**Outward shift of the neighbours and gap between filled and empty levels across selenium vacancies**

For 10 selenium vacancies I calculated the outward shift of the neighbours and gap between filled and empty levels with PBE, using the unnamed code, and collected the results below.

```
crystal      crystal structure                                                       defect  mean outward shift of neighbours (Å)  gap between filled and empty levels (eV)
ZnCd5Se6                    R3                   Se vacancy (site 1 of 4), cell of 23 atoms                                 -0.27                                      1.10
As2Se3                       –            Se vacancy (site 1 of 3), sheet, cell of 29 atoms                                 -0.21                                      0.95
Mg2Cd2TeSe3               P3m1                  Se vacancy (next to 4 Mg), cell of 31 atoms                                 -0.17                                      0.68
Ga2CdSe4                   I-4                                 Se vacancy, cell of 34 atoms                                 -0.14                                      1.47
Sc2SeO2                 I4/mmm                                 Se vacancy, cell of 44 atoms                                 -0.09                                      0.03
PbSe                 rock salt                                 Se vacancy, cell of 31 atoms                                 -0.06                                      0.00
SnPb6Se7                I4/mmm                   Se vacancy (site 2 of 4), cell of 27 atoms                                 -0.05                                      0.00
Sn4Se7S                      –            Se vacancy (site 7 of 7), sheet, cell of 35 atoms                                  0.29                                      0.00
SnSeS                        –                          Se vacancy, sheet, cell of 35 atoms                                  0.32                                      0.00
ZrSnSe4                      –  Se vacancy (next to 2 Sn and 1 Zr), sheet, cell of 35 atoms                                  0.34                                      0.00
```

The 3 crystals that contain cadmium have a mean gap between filled and empty levels of 1.08 eV, the others one of 0.14 eV. There is a rough inverse trend. A larger outward shift of the neighbours usually comes with a smaller gap between filled and empty levels. Compare the Se vacancy in Ga2CdSe4 and the Se vacancy in As2Se3: the Se vacancy in Ga2CdSe4 has an outward shift of the neighbours of -0.14 Å and the Se vacancy in As2Se3 one of -0.21 Å, so the Se vacancy in Ga2CdSe4 has the larger outward shift of the neighbours. Its gap between filled and empty levels is larger, though: 1.47 eV for the Se vacancy in Ga2CdSe4, 0.95 eV for the Se vacancy in As2Se3.